For 12 crystals of space group P1, the table gives the effective hole mass, effective electron mass and formation energy. These are calculated values, obtained with PBE in GPAW. The mean atomic mass column is read off the formula of each crystal and was not calculated.

| crystal | hole mass (mₑ) | mean atomic mass (u) | electron mass (mₑ) | formation energy (eV/atom) |
|---|---|---|---|---|
| SiGe2SnO8 | 3.667 | 35.00 | 0.539 | −1.7826 |
| LaYTa2O8 | 2.105 | 59.81 | 1.249 | −3.1260 |
| Cs4Ga3BSe12 | 1.932 | 84.96 | 0.772 | −0.7496 |
| Y2TaNbO8 | 1.906 | 48.30 | 1.803 | −3.1400 |
| Mg4Si3GeN8 | 1.595 | 22.89 | 0.324 | −0.9728 |
| Si9Ge3N16 | 1.509 | 24.81 | 0.498 | −0.7496 |
| ZrHfSi2N4O2 | 1.403 | 41.39 | 1.228 | −1.6859 |
| LiCuAgTeS3I | 0.667 | 66.13 | 0.395 | −0.3511 |
| MgZn2CdO4 | 0.649 | 41.43 | 0.179 | −1.5986 |
| Ga4SeS5 | 0.563 | 51.82 | 0.219 | −0.6510 |
| Al3In3AsP5 | 0.289 | 54.60 | 0.148 | −0.4149 |
| Zn4TeSeS2 | 0.263 | 66.53 | 0.122 | −0.6665 |

On the whole, the effective electron mass is smaller where the formation energy is higher, although this is a tendency and not a strict rule. LiCuAgTeS3I and MgZn2CdO4 go against the tendency. Although the formation energy of LiCuAgTeS3I is higher (−0.3511 eV/atom versus −1.5986 eV/atom), its effective electron mass is larger than that of MgZn2CdO4 (0.395 mₑ versus 0.179 mₑ). If we take the 5 crystals that contain oxygen, their formation energy averages −2.2666 eV/atom. For the rest of the table the average is −0.6508 eV/atom.